A table of mean nearest-neighbour distance and density for crystals that contain phosphorus

We calculated the mean nearest-neighbour distance and density of 19 crystals that contain phosphorus with optB88-vdW, using SIESTA 5.4.2. The results are shown in the table below.

| crystal | structure | mean nearest-neighbour distance (Å) | density (g/cm³) |
|---|---|---|---|
| K4Li2AsP | Amm2 | 2.90 | 2.0 |
| Mg2VGaP4 | I-4 | 2.37 | 2.7 |
| BP | zinc blende | 1.99 | 2.9 |
| AlGa2P3 | P3m1 | 2.40 | 3.4 |
| Sc2GaP3 | P-6m2 | 2.65 | 3.7 |
| Ga2PN | P-6m2 | 2.12 | 3.7 |
| AlGa3AsP3 | Cm | 2.41 | 3.8 |
| GaP | zinc blende | 2.40 | 3.9 |
| Ca4BiPO | I4mm | 2.60 | 4.1 |
| AlInAsP | Pmm2 | 2.49 | 4.1 |
| AgPO3 | R3m | 1.72 | 4.7 |
| GaInAsP | I-4m2 | 2.51 | 4.7 |
| GaInAsP | P222_1 | 2.50 | 4.7 |
| AlIn5As4P2 | Pmm2 | 2.57 | 4.8 |
| GaInSbP | R3m | 2.53 | 4.9 |
| Sc2TlP3 | P-6m2 | 2.70 | 5.1 |
| Zn2InPN4 | I-4 | 1.85 | 5.8 |
| Zr6PC2N | R3 | 2.32 | 6.2 |
| Ni2GeP | P-6m2 | 2.38 | 6.8 |

Among these crystals, the mean nearest-neighbour distance is largest for K4Li2AsP, where it reaches 2.90 Å. It is smallest for AgPO3, at 1.72 Å. If we compare the mean nearest-neighbour distance with the density, no clear pattern appears. Knowing one of them here does not tell us much about the other. GaP and Ni2GeP have nearly the same mean nearest-neighbour distance, 2.40 Å and 2.38 Å, but their density differs clearly: 3.9 g/cm³ against 6.8 g/cm³.